**Table: surface energy, work function and mean nearest-neighbour distance of films that contain hafnium**

Here you find 8 films that contain hafnium, each with its surface energy, work function and mean nearest-neighbour distance. These numbers come from PBE calculations run in VASP.

<table>
<tr><th>crystal</th><th>crystal structure</th><th>film</th><th>surface energy (J/m²)</th><th>work function (eV)</th><th>mean nearest-neighbour distance (Å)</th></tr>
<tr><td>HfC(001)</td><td>rock salt</td><td>9.3 Å</td><td>1.751</td><td>4.0</td><td>2.27</td></tr>
<tr><td>HfTiC2(11-20)</td><td>R-3m</td><td>8.0 Å</td><td>3.473</td><td>3.8</td><td>2.15</td></tr>
<tr><td>HfNiSn(110)</td><td>half-Heusler</td><td>6.5 Å</td><td>1.883</td><td>4.3</td><td>2.59</td></tr>
<tr><td>HfWO4(001)</td><td>P2_1</td><td>15.6 Å</td><td>2.027</td><td>2.7</td><td>2.04</td></tr>
<tr><td>HfP(001)</td><td>rock salt</td><td>15.7 Å</td><td>0.735</td><td>3.7</td><td>2.55</td></tr>
<tr><td>HfTaN2(11-20)</td><td>P-6m2</td><td>7.6 Å</td><td>2.342</td><td>4.1</td><td>2.12</td></tr>
<tr><td>Hf2PN(11-20)</td><td>R-3m</td><td>6.8 Å</td><td>1.651</td><td>3.8</td><td>2.27</td></tr>
<tr><td>Hf2TiN3(10-10)</td><td>P-3m1</td><td>5.5 Å</td><td>2.543</td><td>3.9</td><td>2.03</td></tr>
</table>

The surface energy and the mean nearest-neighbour distance tend to move in opposite directions: where the surface energy is higher, the mean nearest-neighbour distance is usually smaller. HfTiC2(11-20) and HfWO4(001) go against this tendency. With a surface energy of 3.473 J/m², HfTiC2(11-20) is above HfWO4(001) (2.027 J/m²), while the mean nearest-neighbour distance of HfTiC2(11-20), 2.15 Å, is larger than that of HfWO4(001), 2.04 Å. HfTiC2(11-20) has the highest surface energy of all entries (3.473 J/m²), while HfP(001) has the lowest (0.735 J/m²).